### Calculated band gap, density and volume per atom for crystals of space group R-3m that contain sulfur

This memo reports band gap, density and volume per atom for 14 crystals of space group R-3m that contain sulfur. All values come from r2SCAN+D3(BJ) calculations in the unnamed code.

```
crystal   band gap (eV)  density (g/cm³)  volume per atom (Å³)
Bi8S9             0.000              7.1                  27.1
Bi2Sb2S3          0.000              6.5                  27.6
Sb2Se2S           0.148              5.5                  26.1
Ga2S3             0.525              4.2                  18.8
Bi2Te2S           0.611              7.4                  31.8
Bi2Se2S           0.617              7.2                  28.0
As2Te2S           0.774              5.7                  25.5
InS               1.180              4.6                  26.5
ZrS2              1.249              3.8                  22.9
HfS2              1.275              5.9                  22.9
Bi2TeS2           1.413              7.0                  28.9
ZnGa2S4           1.589              3.9                  20.1
SnS2              1.715              4.4                  23.0
KYS2              2.707              3.1                  25.4
```

At 7.4 g/cm³, the density of Bi2Te2S is the highest in the set. KYS2 has the lowest, 3.1 g/cm³. Crystals with a higher density mostly have a larger volume per atom as well. The trend fails for Ga2S3 against KYS2: Ga2S3 leads in density (4.2 g/cm³ against 3.1 g/cm³), but its volume per atom is smaller (18.8 Å³ against 25.4 Å³). Density is the ratio of mean atomic mass to volume per atom. In units of u and Å³, this ratio times 1.6605 gives the density in g/cm³. Splitting the table, the 5 crystals that contain bismuth give a mean density of 7.0 g/cm³, the remaining ones 4.6 g/cm³.